Survey of band gap and ionisation energy across films with (11-20) faces that contain chlorine

The band gap and ionisation energy tabulated here were calculated for 10 films with (11-20) faces that contain chlorine. The calculations used r2SCAN and were run in VASP 6.6.1. Each structure had already been relaxed with PBEsol, and these calculations were performed on the resulting geometries.

| crystal | crystal structure | film | band gap (eV) | ionisation energy (eV) |
|---|---|---|---|---|
| YZrHCl(11-20) | R3m | 7.0 Å | 0.18 | 2.88 |
| Cd2AsCl(11-20) | P3m1 | 4.4 Å | 2.12 | 5.73 |
| Tl2BrCl(11-20) | R-3m | 9.1 Å | 3.32 | 5.73 |
| Li4NCl(11-20) | R-3m | 7.2 Å | 1.80 | 3.53 |
| Li3AgPCl(11-20) | R3m | 14.2 Å | 1.84 | 4.46 |
| PbHCl(11-20) | P6_3/mmc | 5.9 Å | 0.99 | 4.34 |
| Cd2PCl(11-20) | P3m1 | 8.6 Å | 1.22 | 5.49 |
| K2BrCl(11-20) | R-3m | 9.0 Å | 4.85 | 5.96 |
| Cs2TiPCl(11-20) | P-6m2 | 4.3 Å | 1.03 | 2.95 |
| LiAgCl2(11-20) | R3m | 8.0 Å | 3.32 | 6.78 |

On balance, a larger band gap goes with a higher ionisation energy in this set. Li4NCl(11-20) and PbHCl(11-20) illustrate an exception: the band gap of Li4NCl(11-20) (1.80 eV) is larger than that of PbHCl(11-20) (0.99 eV), but the ionisation energy of Li4NCl(11-20) (3.53 eV) is lower than that of PbHCl(11-20) (4.34 eV). Of the crystals listed, K2BrCl(11-20) has the largest band gap, at 4.85 eV, and YZrHCl(11-20) the smallest band gap, at 0.18 eV.